The table below holds 12 crystals of space group Imm2. Its columns give the minimum direct gap and effective electron mass. The values come from calculations with PBE in CP2K 2026.2. The geometries come from an earlier relaxation with r2SCAN. The mean atomic mass is not a calculated result. It follows directly from the formula.

```
crystal    mean atomic mass (u)  minimum direct gap (eV)  electron mass (mₑ)
MgSc2HfO6                  38.9                     3.02               0.928
Zr2SiGeO8                  34.3                     2.40               0.488
Hf2SiGeO8                  48.8                     2.54               0.422
SrSi6N8                    24.5                     3.67               1.611
Al2GaSb3                   81.5                     0.90               0.153
SrSn6N8                    60.8                     1.78               0.472
MgSc2PbO6                  41.7                     0.68               0.410
MgZn2Te3                   89.6                     1.50               0.113
SiGeSn2O8                  38.8                     1.75               0.236
BaSi6N8                    27.9                     3.70               1.118
MgSc2SnO6                  32.9                     1.64               0.420
NaLaZr2O6                  44.0                     3.78               0.944
```

The effective electron mass and the minimum direct gap tend to go together. A larger effective electron mass mostly comes with a larger minimum direct gap. SrSi6N8 and NaLaZr2O6 do not fit the tendency. SrSi6N8 has a larger effective electron mass (1.611 mₑ, against 0.944 mₑ for NaLaZr2O6). Its minimum direct gap is smaller all the same (3.67 eV, against 3.78 eV).

The largest minimum direct gap in the table is that of NaLaZr2O6. The smallest is that of MgSc2PbO6. Consider the 3 crystals that contain nitrogen. Their minimum direct gap averages 3.05 eV. For all other crystals, the average is 2.02 eV.